Crystals of space group P1 and their effective hole masses

Below you'll find effective hole masses for 14 crystals of space group P1. These are calculated values. I used the unnamed code with r2SCAN. The mean atomic mass column comes straight from the formula, not from the calculations.

| crystal | mean atomic mass (u) | hole mass (mₑ) |
|---|---|---|
| Zn3Cd8HgSe10S2 | 89.58 | 0.273 |
| PbBiSbS3O3 | 75.79 | 1.358 |
| Mg2GeSnAsP3 | 50.97 | 0.306 |
| Ga3In2AsN4 | 56.98 | 0.170 |
| GaIn5As2P4 | 76.46 | 0.149 |
| TaNbO5 | 50.55 | 2.041 |
| Mg2ZnCd2HgTe6 | 108.75 | 0.268 |
| AlGa4Sb3AsP | 77.71 | 0.128 |
| AlGaCu2SeS3 | 49.87 | 0.554 |
| ZnGa2CdCu2S6 | 53.06 | 0.489 |
| Zn3Be3Te4Se2 | 74.29 | 0.322 |
| ZnCd4HgSe5S | 95.21 | 0.238 |
| AlGa2In3As6 | 80.03 | 0.111 |
| YSc2Al2InN6 | 35.97 | 1.974 |

TaNbO5 has the largest effective hole mass, at 2.041 mₑ. AlGa2In3As6 has the smallest, at 0.111 mₑ. If you sort by effective hole mass, the mean atomic mass mostly drops as you go. A larger effective hole mass tends to mean a lower mean atomic mass. PbBiSbS3O3 and Mg2GeSnAsP3 go against this. PbBiSbS3O3 has the larger effective hole mass of the two (1.358 mₑ against 0.306 mₑ), but its mean atomic mass is higher: 75.79 u against 50.97 u. I split the table. The 5 crystals that contain arsenic average 0.173 mₑ in effective hole mass. The remaining ones average 0.835 mₑ.